The table below lists the band gaps of 8 crystals of space group P3m1 that contain sulfur, as calculated with PBE in CP2K. Before the values were computed, the structures were relaxed with r2SCAN. The mean atomic mass is not a result of the calculations but follows directly from the chemical formula.

| crystal | band gap (eV) | mean atomic mass (u) |
|---|---|---|
| MgCdS2 | 1.9 | 50.2 |
| CdZnS2 | 1.2 | 60.5 |
| Mg2Cd4Se3S3 | 1.1 | 69.3 |
| Mn2Cd4Se3S3 | 0.2 | 74.4 |
| Zn2Cd4Se3S3 | 0.7 | 76.1 |
| Cd4Pb2Se3S3 | 1.2 | 99.8 |
| Cd2HgTeS2 | 0.0 | 102.9 |
| CdPbSeS | 0.5 | 107.7 |

The band gap ranges from 0.0 eV for Cd2HgTeS2 to 1.9 eV for MgCdS2. The band gap and the mean atomic mass are seen to move in opposite directions in most cases, so that crystals with a larger band gap tend to show a lower mean atomic mass. If Cd4Pb2Se3S3 is compared with Mn2Cd4Se3S3, the tendency is seen to be reversed. The band gap of Cd4Pb2Se3S3 (1.2 eV) is larger than that of Mn2Cd4Se3S3 (0.2 eV), whereas its mean atomic mass (99.8 u) is higher than that of Mn2Cd4Se3S3 (74.4 u).